### Tin-doped crystals: maximum gap near the Fermi level, change in volume per atom and distance to the site's neighbours

Listed below are 10 tin-doped crystals together with their maximum gap near the Fermi level, change in volume per atom and distance to the site's neighbours, each obtained from a HISS calculation in the unnamed plane-wave code.

```
crystal     crystal structure                      defect  max. gap near the Fermi level (eV)  change in volume (%)  mean distance to neighbours (Å)
Pb3O4                    Pbam  Sn-doped, cell of 28 atoms                                2.40                 -1.35                             2.09
SrAgBiSe3              P2_1/m  Sn-doped, cell of 24 atoms                                0.71                 -0.61                             2.88
Sc2Se3                    R-3  Sn-doped, cell of 40 atoms                                0.97                  0.66                             2.80
CdAg2GeTe4              I-42m  Sn-doped, cell of 32 atoms                                0.92                  1.30                             2.75
ZnGeAs2                 I-42d  Sn-doped, cell of 32 atoms                                1.43                  1.50                             2.57
SiGe9                     I-4  Sn-doped, cell of 40 atoms                                1.14                  1.51                             2.57
BeAg2SiS4                 I-4  Sn-doped, cell of 40 atoms                                3.61                  2.06                             2.37
TiFe4Si3               P4/mmm  Sn-doped, cell of 32 atoms                                1.62                  2.76                             2.44
ZnS                    P6_3mc  Sn-doped, cell of 32 atoms                                1.99                  3.31                             2.68
YAlO3                    Pnma  Sn-doped, cell of 40 atoms                                5.38                  4.95                             2.13
```

As a rule, though not without exceptions, the crystals with a larger distance to the site's neighbours are those with a smaller maximum gap near the Fermi level. Sn-doped ZnS and Sn-doped ZnGeAs2 illustrate an exception: the distance to the site's neighbours of Sn-doped ZnS (2.68 Å) is larger than that of Sn-doped ZnGeAs2 (2.57 Å), but the maximum gap near the Fermi level of Sn-doped ZnS (1.99 eV) is larger than that of Sn-doped ZnGeAs2 (1.43 eV).